Films with (100) faces: mean nearest-neighbour distance, density of states near the Fermi level, work function and surface energy

The mean nearest-neighbour distance, density of states near the Fermi level, work function and surface energy given here for 8 films with (100) faces are calculated values, obtained with PBEsol in the unnamed code.

```
crystal        crystal structure    film  mean nearest-neighbour distance (Å)  DOS within 0.2 eV of the Fermi level (states/eV per atom)  work function (eV)  surface energy (J/m²)
Hf3Ge2(100)               P4/mbm  10.6 Å                                2.680                                                      0.881                 3.9                  2.394
Hf2TaSi2(100)             P4/mbm  13.6 Å                                2.564                                                      0.701                 4.0                  2.879
Ni3Sn2(100)                 Pnma  10.6 Å                                2.506                                                      0.664                 4.6                  1.572
ThNi2P2(100)              P4/nmm   8.1 Å                                2.359                                                      0.485                 4.0                  1.410
NiPtSi(100)                I-4m2   9.7 Å                                2.339                                                      0.427                 5.1                  1.724
CoIrSiGe(100)               P2_1  13.8 Å                                2.327                                                      0.656                 4.6                  1.895
CaFe2P2(100)              I4/mmm   7.6 Å                                2.309                                                      0.721                 4.1                  2.119
CoSbS(100)                Pmn2_1   9.0 Å                                2.232                                                      0.687                 4.8                  1.277
```

A general tendency is observed for the mean nearest-neighbour distance to fall as the work function rises. An exception is formed by NiPtSi(100) and CaFe2P2(100): NiPtSi(100) has the larger work function (5.1 eV against 4.1 eV), yet its mean nearest-neighbour distance is larger (2.339 Å against 2.309 Å). Among the crystals listed, NiPtSi(100) has the largest work function, at 5.1 eV, and Hf3Ge2(100) the smallest, at 3.9 eV.